We calculated the degree of spin polarisation near the Fermi level, maximum atomic spin moment, mean nearest-neighbour distance and density of 9 crystals of three elements with PBEsol. The calculations were run in VASP 6.6.1. The results are in the table.

```
crystal	structure	degree of spin polarisation (%)	max. spin moment of an atom (μB)	mean nearest-neighbour distance (Å)	density (g/cm³)
VWN2	P3m1	37.26	0.49	1.890	9.837
MnWO4	Cmmm	39.09	3.69	1.948	7.839
MnBiO3	P4mm	27.61	3.46	2.019	8.699
Hf3V2N5	Immm	30.60	1.12	2.127	11.436
Fe2NiSi	F-43m	49.99	2.48	2.410	7.645
Pr2SeO2	P-3m1	100.00	1.85	2.472	7.096
ZnCr2Ni	P4/mmm	12.54	1.97	2.479	7.796
Cr3Si4As2	C222	38.00	0.95	2.480	6.113
NaVS2	P-3m1	98.05	1.80	2.525	3.260
```

In the table, the mean nearest-neighbour distance ranges from 1.890 Å for VWN2 to 2.525 Å for NaVS2. So NaVS2 has the largest mean nearest-neighbour distance and VWN2 the smallest mean nearest-neighbour distance. There is a trend in the table. Crystals with a larger mean nearest-neighbour distance tend to have a lower density. Hf3V2N5 and MnWO4 go against this trend. The mean nearest-neighbour distance of Hf3V2N5 is larger (2.127 Å against 1.948 Å). But its density is higher (11.436 g/cm³ against 7.839 g/cm³).